## Films that contain tin and their calculated mean nearest-neighbour distance, density of states near the Fermi level and work function

Listed here are 15 films that contain tin with their mean nearest-neighbour distance, density of states near the Fermi level and work function, calculated at the PBEsol level using VASP 6.6.1.

| crystal | crystal structure | film | mean nearest-neighbour distance (Å) | DOS within 0.2 eV of the Fermi level (states/eV per atom) | work function (eV) |
|---|---|---|---|---|---|
| CuAg2Sn(100) | Pmn2_1 | 6.9 Å | 2.7827 | 0.336 | 4.6 |
| Li2AgSn2(001) | I4_1/amd | 19.8 Å | 2.7224 | 0.382 | 4.0 |
| AuSn(110) | – | 15 Å, Au at the surface | 2.9489 | 0.419 | 4.3 |
| In3AuSn(010) | Cm | 5.2 Å | 2.9480 | 0.437 | 4.2 |
| Ag2Pd3Sn(010) | C2/m | 6.2 Å | 2.7161 | 0.438 | 4.6 |
| PtSn2(111) | fluorite | 14.9 Å | 2.7635 | 0.458 | 4.1 |
| In3Au2Sn(11-20) | R3m | 7.0 Å | 2.8024 | 0.474 | 4.3 |
| SnSb(100) | I-4m2 | 8.9 Å | 2.9966 | 0.505 | 4.4 |
| Ni3Sn2Sb2(001) | C2/m | 15.3 Å | 2.5563 | 0.510 | 4.5 |
| ZnNiSn2(11-20) | P-3m1 | 6.2 Å | 2.5316 | 0.585 | 4.5 |
| NiCu2Sn(100) | Pmn2_1 | 4.3 Å | 2.5097 | 0.608 | 4.6 |
| Ni4Au2SnSb(110) | – | 9 Å, Sb at the surface | 2.5791 | 0.636 | 4.8 |
| CoAg2Sn(100) | P4/nmm | 8.2 Å | 2.6354 | 0.874 | 4.5 |
| ZnIrRuSn(110) | P4mm | 6.6 Å | 2.6102 | 0.985 | 4.8 |
| Fe3Sn(0001) | P6_3/mmc | 4.3 Å | 2.4525 | 1.128 | 4.6 |

Of the crystals in the table, Fe3Sn(0001) has the highest density of states near the Fermi level (1.128 states/eV per atom) and CuAg2Sn(100) the lowest (0.336 states/eV per atom). The table shows a general trend of smaller mean nearest-neighbour distances in crystals with higher densities of states near the Fermi level. Compared with Li2AgSn2(001), SnSb(100) has a higher density of states near the Fermi level, 0.505 states/eV per atom against 0.382 states/eV per atom. Its mean nearest-neighbour distance, however, is larger: 2.9966 Å for SnSb(100) and 2.7224 Å for Li2AgSn2(001).